## Table of maximum atomic spin moments for crystals that contain nickel

Values of maximum atomic spin moments for 7 crystals that contain nickel. They were calculated in GPAW with PBE. Before these calculations, all structures had been relaxed with PBEsol. Mean atomic mass does not depend on the calculations. The formula fixes it.

| crystal | mean atomic mass (u) | max. spin moment of an atom (μB) |
|---|---|---|
| CrNiO4 (Pnma) | 29 | 1.478 |
| Li3Ni3TeO8 (R-3m) | 30 | 1.321 |
| Al6Co2NiCuAg2 (Pmm2) | 51 | 0.532 |
| MnFe5Co2Ni2 (P4/mmm) | 57 | 2.704 |
| FeNi (WC type) | 57 | 2.361 |
| MnFeNi6 (P4/mmm) | 58 | 3.146 |
| Ni3Cu (Cu3Au type) | 60 | 0.472 |

For maximum atomic spin moment, the top value is 3.146 μB, for MnFeNi6. The bottom value is 0.472 μB, for Ni3Cu. The maximum atomic spin moment does not follow the mean atomic mass in any clear way in these data. The mean maximum atomic spin moment is 2.737 μB over the 3 crystals that contain iron. Over the others it is 0.951 μB.